The table lists mean nearest-neighbour distances for 10 crystals of space group Cm that contain nitrogen, calculated with PET-OMAD-S in UPET. The mean atomic mass is not a calculated result but follows from the formula.

```
crystal     mean nearest-neighbour distance (Å)  mean atomic mass (u)
HfNbN2                                     2.20                 74.85
Ga6Sb5N                                    2.41                 86.76
AlGaAsN                                    2.07                 46.41
WMoN2                                      2.16                 76.95
In2PN                                      2.28                 68.66
Ga2In2AsN3                                 2.08                 60.75
In5AsP2N2                                  2.30                 73.90
Al2InN3                                    1.93                 35.13
Y3Sc2Al3N8                                 2.18                 34.35
Ti3N2O3                                    1.93                 27.45
```

On the whole, the mean atomic mass is higher for crystals whose mean nearest-neighbour distance is larger. The tendency fails for In2PN compared with WMoN2. Its mean nearest-neighbour distance is larger (2.28 Å against 2.16 Å), but its mean atomic mass is lower (68.66 u against 76.95 u).